Table of maximum atomic spin moments for crystals of space group I4/mmm

Here are 13 crystals of space group I4/mmm with their maximum atomic spin moments. The values come from LDA calculations run in VASP. The geometries used here were relaxed with PBE first. Mean atomic mass is listed for reference. It follows from the formula.

| crystal | max. spin moment of an atom (μB) | mean atomic mass (u) |
|---|---|---|
| CaCo2As2 | 0.606 | 61.56 |
| K3Co2Cl7 | 2.255 | 40.28 |
| K3Mn2Cl7 | 4.405 | 39.61 |
| Ba2CuI2Cl4 | 0.000 | 81.53 |
| Ga2FeNi5N2 | 1.830 | 51.68 |
| TiAl2Ni | 0.000 | 40.13 |
| Nb4VN5 | 0.929 | 49.26 |
| Fe12Pt2SiGe | 2.439 | 72.56 |
| K2NiF4 | 1.677 | 30.41 |
| CsMn2P2 | 1.719 | 60.95 |
| Al8Co4Ni2PtRh | 0.375 | 54.19 |
| Fe2CoPd | 2.662 | 69.26 |
| Ni5Pd3 | 0.781 | 76.59 |

K3Co2Cl7 and K3Mn2Cl7 are close in mean atomic mass, 40.28 u against 39.61 u. In maximum atomic spin moment they sit well apart, 2.255 μB against 4.405 μB. Sorting by mean atomic mass tells little about maximum atomic spin moment. The two look unrelated in this set. For the 3 crystals that contain potassium, the maximum atomic spin moment averages 2.779 μB. The others average 1.134 μB.